# Calculated mean nearest-neighbour distance and Fermi velocity for crystals that contain titanium

Calculated with vdW-DF-cx in SIESTA, the mean nearest-neighbour distance and Fermi velocity of 12 crystals that contain titanium are listed here.

```
crystal	mean nearest-neighbour distance (Å)	mean Fermi velocity (×10⁵ m/s)
TiAl (NiAs type)	2.85	3.051
TiAl (P4/nmm)	2.82	2.692
TiAl (P4/mmm)	2.81	3.700
TiPd3 (Cu3Au type)	2.74	2.515
TiOs (CsCl type)	2.66	7.800
TiCo2Sn (Heusler)	2.61	2.177
TiFe2Sn (Heusler)	2.60	1.512
TiNbSi (P3m1)	2.55	3.766
TiMnCo2 (Heusler)	2.50	2.795
TiS (NiAs type)	2.46	2.715
TiNbB (P3m1)	2.23	2.735
TiSiSnC (Pmm2)	2.15	2.431
```

Across these crystals, mean nearest-neighbour distance and Fermi velocity appear unrelated. Of all entries, TiOs has the highest Fermi velocity (7.800 ×10⁵ m/s) and TiFe2Sn the lowest (1.512 ×10⁵ m/s).